### Films with (11-20) faces that contain oxygen: calculated electron affinity, ionisation energy and band gap

I ran LDA calculations in SIESTA for 7 films with (11-20) faces that contain oxygen, and the table gives the resulting electron affinity, ionisation energy and band gap. All structures had been relaxed with r2SCAN first, and the calculations here were done on those.

| crystal | crystal structure | film | electron affinity (eV) | ionisation energy (eV) | band gap (eV) |
|---|---|---|---|---|---|
| LiTaO2(11-20) | P6_3/mmc | 7.2 Å | 2.894 | 3.1 | 0.223 |
| ScInCu2O4(11-20) | P-3m1 | 4.9 Å | 4.133 | 4.7 | 0.572 |
| ScInO3(11-20) | R3m | 5.1 Å | 4.263 | 6.1 | 1.860 |
| InGaZnO4(11-20) | R3m | 6.6 Å | 4.968 | 6.6 | 1.644 |
| YAlO3(11-20) | R-3c | 10.5 Å | 2.668 | 6.8 | 4.088 |
| SrBi2O6(11-20) | P-31m | 8.4 Å | 6.301 | 6.9 | 0.634 |
| Al2O3(11-20) | R3m | 7.5 Å | 3.793 | 7.0 | 3.233 |

There was a general tendency for a higher ionisation energy to go with a larger band gap. SrBi2O6(11-20) and ScInO3(11-20) did not fit this. The ionisation energy of SrBi2O6(11-20) was higher (6.9 eV against 6.1 eV), but its band gap was smaller, 0.634 eV against 1.860 eV.

Of all the crystals in the table, YAlO3(11-20) came out with the largest band gap, 4.088 eV, while LiTaO2(11-20) came out with the smallest band gap, 0.223 eV. A close pair in ionisation energy was SrBi2O6(11-20) and Al2O3(11-20), at 6.9 eV and 7.0 eV. Their band gap was not close at all: 0.634 eV and 3.233 eV.